Computed volume per atom and density of crystals of four elements

We calculated the volume per atom and density of 11 crystals of four elements with PBE in VASP 6.6.1. The table reports the results. PBE tends to overestimate volumes slightly. It therefore tends to underestimate densities slightly.

| crystal | volume per atom (Å³) | density (g/cm³) |
|---|---|---|
| TiNbCo2Si2 (P2_1/m) | 13.22 | 6.590 |
| ZrTi3Al3Ga (Pm) | 16.90 | 4.734 |
| CoPt2Mo3Si3 (P3m1) | 16.09 | 9.416 |
| GaInSn2O6 (R3) | 13.13 | 6.552 |
| La2LuAlO6 (P3m1) | 14.21 | 6.727 |
| SiGeSnN4 (P2_1/m) | 13.34 | 4.898 |
| YAl2InN4 (P3m1) | 13.83 | 4.710 |
| MgSc2PbO6 (P-6m2) | 12.90 | 5.373 |
| Hf2CoNi2Si4 (Imm2) | 15.57 | 7.648 |
| Li3Co4O4F3 (I4/mmm) | 9.19 | 4.872 |
| In2SiGeO7 (C2/m) | 12.91 | 5.171 |

At 9.416 g/cm³, the density of CoPt2Mo3Si3 is the highest in the table. At the other end stands YAl2InN4, with 4.710 g/cm³. Within this set, knowing the density of a crystal says little about its volume per atom. A crystal's density equals the mean mass of its atoms over the volume each atom occupies. For masses in u and volumes in Å³, the factor 1.6605 converts this ratio to g/cm³. The density hardly separates SiGeSnN4 (4.898 g/cm³) from Li3Co4O4F3 (4.872 g/cm³). The volume per atom does, with 13.34 Å³ against 9.19 Å³. Averaged over the 4 crystals that contain cobalt, the density is 7.131 g/cm³. For the remaining crystals the mean is 5.452 g/cm³.